### Computed effective electron mass and band gap of selected crystals that contain gallium

We calculated the effective electron mass and band gap of 6 crystals that contain gallium with PBE, using Quantum ESPRESSO. The table shows the results.

| crystal | structure | electron mass (mₑ) | band gap (eV) |
|---|---|---|---|
| GaBO3 | R-3c | 0.541 | 3.825 |
| AlGaO3 | R3 | 0.320 | 3.703 |
| YGa3N4 | Pc | 0.214 | 1.743 |
| Ga5InN6 | Pm | 0.109 | 0.932 |
| Al3GaIn2N6 | P3m1 | 0.174 | 0.811 |
| Ga8As7P | Pm | 0.020 | 0.299 |

The band gap and the effective electron mass tend to rise together: a larger band gap usually goes with a larger effective electron mass. An exception is Ga5InN6, whose band gap of 0.932 eV is larger than that of Al3GaIn2N6 (0.811 eV), while its effective electron mass, 0.109 mₑ, is smaller than that of Al3GaIn2N6, 0.174 mₑ. The 3 crystals that contain nitrogen have a mean band gap of 1.162 eV, while the others have one of 2.609 eV. Among these crystals, the band gap is largest for GaBO3 (3.825 eV) and smallest for Ga8As7P (0.299 eV).